## Calculated maximum zone-centre phonon frequency without LO shift, minimum optical phonon frequency and density for crystals that contain tin

What follows are calculated maximum zone-centre phonon frequency without LO shift, minimum optical phonon frequency and density for 12 crystals that contain tin. I did the calculations in UPET at the PET-OMat-S+D3(BJ) level. Keep in mind that the mean atomic mass is not a computed result. It is fixed by the composition.

```
crystal       structure  max. phonon at Γ, no LO shift (cm⁻¹)  min. optical phonon at Γ (cm⁻¹)  mean atomic mass (u)  density (g/cm³)
ZnSnS3             P3m1                                   392                             30.0                  56.1            4.169
TiNiSn     half-Heusler                                   260                            230.2                  75.1            7.393
SnPbCl6              R3                                   286                             40.5                  67.3            3.801
WSnO5              I4mm                                   997                           -154.8                  54.6            4.768
VSn4S10            C2/m                                   334                            -77.0                  56.4            4.350
SnF4               C2/c                                   504                            114.0                  38.9            5.288
Sn2Se3S              Pc                                   288                             59.8                  84.4            5.600
Sn5Se7S3             Cm                                   296                             35.7                  82.8            5.526
HgSnSe2              Cm                                   205                             35.7                 119.3            7.421
SnO2           P4_2/mnm                                   723                            -45.4                  50.2            6.716
Ba2ZrSnO6        P4/mmm                                   691                             87.9                  58.1            6.567
V2Sn2SeS7          P3m1                                   387                             20.0                  53.6            4.424
```

I see a general trend: a higher mean atomic mass usually comes with a lower maximum zone-centre phonon frequency without LO shift. Compare WSnO5 with SnF4. The mean atomic mass of WSnO5 is 54.6 u, that of SnF4 38.9 u, but the maximum zone-centre phonon frequency without LO shift of WSnO5, 997 cm⁻¹, is higher than that of SnF4, 504 cm⁻¹. Ba2ZrSnO6 and V2Sn2SeS7 likewise do not fit. Although the mean atomic mass of Ba2ZrSnO6 is higher (58.1 u versus 53.6 u), Ba2ZrSnO6 has a maximum zone-centre phonon frequency without LO shift of 691 cm⁻¹, which is higher than the 387 cm⁻¹ I got for V2Sn2SeS7. With a mean atomic mass of 54.6 u, WSnO5 is close to V2Sn2SeS7 at 53.6 u. Their maximum zone-centre phonon frequencies without LO shift, though, are 997 cm⁻¹ and 387 cm⁻¹.

If you see a negative frequency in the table, please read it as an imaginary one. I take that as a sign that the structure is not stable in this form.